The following table contains calculated values: the distance to the site's neighbours and change in volume per atom of 17 point defects in crystals that contain niobium, obtained with r2SCAN in VASP.

```
crystal     crystal structure                      defect  mean distance to neighbours (Å)  change in volume (%)
TaNbVN3                  P3m1  Hf-doped, cell of 24 atoms                            2.239                   0.7
Nb2CN                    Imm2                       25% S                            2.392                   5.5
NbB2                   P6/mmm  Ti-doped, cell of 24 atoms                            2.415                  -0.9
TaNb3P4                    C2  Pb-doped, cell of 32 atoms                            2.717                   2.5
Ta3NbSi4C8               P3m1                    8.33% Sb                            2.146                   1.7
Ta2NbIr               Heusler                      25% Pd                            2.813                   0.5
ZrNb3C4                  R-3m                       25% P                            2.619                  10.5
LiNbO3                    R-3  Ta-doped, cell of 40 atoms                            2.005                   0.1
Nb4AlRuC2               P-3m1                       25% B                            2.240                   0.8
NbCu3Se4                P-43m  Hf-doped, cell of 32 atoms                            2.513                   0.7
Nb2PC                P6_3/mmc  Br-doped, cell of 32 atoms                            2.728                   1.6
NbAl6W                   Cmmm  Sn-doped, cell of 32 atoms                            2.869                   1.7
Ta3NbN4                    Pm                    16.7% Zr                            2.182                   2.1
Hf3Ta2NbC6               Pmm2                     16.7% N                            2.267                  -0.9
NbN                 NiAs type   C-doped, cell of 36 atoms                            2.237                   0.5
TiNbAlC                 P-3m1                    12.5% Zr                            2.255                   1.1
Nb3Pt                   Pm-3n                    12.5% Ni                            2.842                  -0.6
```

In this table, the distance to the site's neighbours and the change in volume per atom show no clear relation.